Calculated values of distance to the site's neighbours and change in volume per atom for 15 point defects in crystals that contain indium are collected in the table. The calculations used PBE in VASP.

\begin{tabular}{lrrrr}
\hline
crystal & crystal structure & defect & mean distance to neighbours (Å) & change in volume (\%) \\
\hline
InBr & Cmcm & Hg-doped, cell of 24 atoms & 3.364 & -3.71 \\
Y2GaInN4 & P-42m & Zn-doped, cell of 32 atoms & 2.149 & -1.59 \\
Sc4InN5 & I4/m & Al-doped, cell of 30 atoms & 2.177 & -1.53 \\
Sc3In2N5 & C2/m & 16.7\% Ti & 2.195 & -1.34 \\
AlGa3In2P6 & Cm & 25\% Cd & 2.533 & -0.40 \\
InAg3 & P-6m2 & 3.7\% Au & 3.019 & -0.30 \\
Ga3InSb4 & Amm2 & 25\% Sn & 2.752 & -0.07 \\
GaInAs2 & P3m1 & S-doped, cell of 36 atoms & 2.621 & 0.01 \\
InHF2 & P4/mmm & 6.25\% O & 2.148 & 0.42 \\
YScInN3 & Imm2 & Hg-doped, −1\% biaxial strain in the (100) plane, cell of 30 atoms & 2.484 & 0.59 \\
InN & wurtzite & 25\% O & 2.245 & 2.67 \\
Al3GaIn2N6 & P3m1 & Hg-doped, cell of 36 atoms & 2.292 & 2.72 \\
Ga3InN4 & P3m1 & 25\% O & 2.130 & 4.28 \\
Al2GaIn3N6 & P3m1 & Si-doped, cell of 36 atoms & 2.451 & 4.31 \\
InCuSe2 & I-42d & 25\% Pb & 2.944 & 10.39 \\
\hline
\end{tabular}

In this table the change in volume per atom and the distance to the site's neighbours show no clear relation. The 8 crystals that contain nitrogen have a mean distance to the site's neighbours of 2.265 Å, the others one of 2.769 Å. With 3.364 Å, Hg-doped InBr has the largest distance to the site's neighbours in the table, while Ga3InN4 with 25% O has the smallest, 2.130 Å.